## Computed minimum direct gap, electron affinity and ionisation energy for films that contain oxygen

For 15 films that contain oxygen, the table gives the minimum direct gap, electron affinity and ionisation energy as calculated with PBE in CP2K.

| crystal | crystal structure | film | minimum direct gap (eV) | electron affinity (eV) | ionisation energy (eV) |
|---|---|---|---|---|---|
| AlGaCu2O4(010) | C2/m | 4.4 Å | 0.69 | 4.014 | 4.7 |
| Cs2O(11-20) | R-3m | 4.2 Å | 0.80 | 1.290 | 2.1 |
| MgGeO3(001) | C2/m | 17.2 Å | 1.28 | 5.064 | 6.3 |
| Mg4ZnO5(001) | Immm | 7.5 Å | 1.36 | 3.323 | 4.7 |
| SrMoGeO6(11-20) | P312 | 7.7 Å | 1.37 | 5.942 | 7.3 |
| In2Ge2O7(110) | C2/m | 15.9 Å | 1.57 | 6.014 | 7.4 |
| Mg2ZnCdO4(110) | P4mm | 6.6 Å | 1.66 | 3.819 | 4.9 |
| Ba2YNbO6(110) | Fm-3m | 6.0 Å | 2.25 | 2.818 | 5.1 |
| HfTiO4(100) | P2_1 | 9.9 Å | 2.43 | 4.852 | 7.3 |
| GeSnO4(001) | P2/c | 5.1 Å | 2.70 | 5.801 | 8.4 |
| GeO2(100) | P4_12_12 | 9.9 Å | 2.91 | 5.375 | 8.3 |
| TaAlO4(110) | I4_1md | 9.2 Å | 3.10 | 4.841 | 7.9 |
| ZrO2(100) | – | 8 Å, O at the surface | 3.66 | 3.822 | 7.5 |
| HfSiO4(100) | I-4m2 | 3.7 Å | 4.11 | 3.760 | 7.5 |
| Al2O3(0001) | R-3c | 6.6 Å | 5.01 | 2.160 | 7.1 |

Among these crystals, Al2O3(0001) has the largest minimum direct gap, at 5.01 eV, and AlGaCu2O4(010) the smallest minimum direct gap, at 0.69 eV. Where the ionisation energy is higher, the minimum direct gap is mostly larger as well. Compared with Al2O3(0001), GeSnO4(001) has the higher ionisation energy (8.4 eV against 7.1 eV), yet its minimum direct gap is smaller, at 2.70 eV against 5.01 eV.